Table of mean nearest-neighbour distance, lattice parameter b, formation energy and density: crystals of space group Aem2 that contain antimony

The table below lists the mean nearest-neighbour distance, lattice parameter b, formation energy and density of 6 crystals of space group Aem2 that contain antimony, as calculated with PBEsol in VASP.

| crystal | mean nearest-neighbour distance (Å) | b (Å) | formation energy (eV/atom) | density (g/cm³) |
|---|---|---|---|---|
| Al4SbAs2P | 2.45 | 8.13 | -0.3579 | 3.594 |
| Al2Ga2SbAs2P | 2.44 | 8.11 | -0.3048 | 4.373 |
| AlGaInBiSb4 | 2.74 | 9.03 | 0.0616 | 5.602 |
| GaIn3Sb3As | 2.64 | 8.93 | -0.1013 | 5.649 |
| La2BiSb3 | 3.10 | 6.38 | -0.8438 | 7.866 |
| SrHfBi2Sb2 | 3.04 | 6.20 | -0.3184 | 8.787 |

Crystals with a larger lattice parameter b mostly have a higher formation energy as well. Not every pair fits, however. For Al4SbAs2P and Al2Ga2SbAs2P the lattice parameter b is 8.13 Å and 8.11 Å, and the formation energy is -0.3579 eV/atom and -0.3048 eV/atom, so the larger lattice parameter b here goes with the lower formation energy. If we separate the 3 crystals that contain gallium from the rest, we find a mean lattice parameter b of 8.69 Å for them and of 6.90 Å for the others. Whether all of these crystals can be made is not something calculations of this sort can settle. Some of them exist only on paper.